Change in volume per atom and distance to the site's neighbours across bromine-doped crystals

The table lists change in volume per atom and distance to the site's neighbours for 9 bromine-doped crystals. All values were calculated with PBEsol in the unnamed plane-wave code.

| crystal | crystal structure | defect | change in volume (%) | mean distance to neighbours (Å) |
|---|---|---|---|---|
| Pb4TeS3 | Amm2 | Br-doped, cell of 32 atoms | -0.576 | 3.16 |
| CdSe | rock salt | Br-doped, cell of 32 atoms | 0.955 | 2.93 |
| ZnHg3Se2S2 | Pmm2 | Br-doped, cell of 32 atoms | 1.755 | 2.88 |
| Mn2SeS | C2/m | Br-doped, +3.6% biaxial strain in the (11-20) plane, cell of 36 atoms | 0.551 | 2.78 |
| ZnAg2SnS4 | Pmn2_1 | Br-doped, cell of 32 atoms | 2.330 | 2.77 |
| ZnSnP2 | I-42d | Br-doped, cell of 32 atoms | 2.427 | 2.77 |
| Zn2TeSe | P3m1 | Br-doped, cell of 36 atoms | 0.553 | 2.70 |
| PbO2 | P4_2/mnm | Br-doped, cell of 24 atoms | 6.159 | 2.68 |
| LaAlO3 | R-3c | Br-doped, cell of 40 atoms | 4.678 | 2.26 |

The change in volume per atom and the distance to the site's neighbours tend to move in opposite directions. Crystals with a larger change in volume per atom mostly have a smaller distance to the site's neighbours. Not every pair fits. For Br-doped CdSe, the change in volume per atom is 0.955 %, larger than the 0.551 % of Br-doped Mn2SeS. Its distance to the site's neighbours of 2.93 Å is larger than the 2.78 Å of Br-doped Mn2SeS. No crystal here exceeds Br-doped Pb4TeS3 in distance to the site's neighbours, at 3.16 Å. None falls below Br-doped LaAlO3, at 2.26 Å.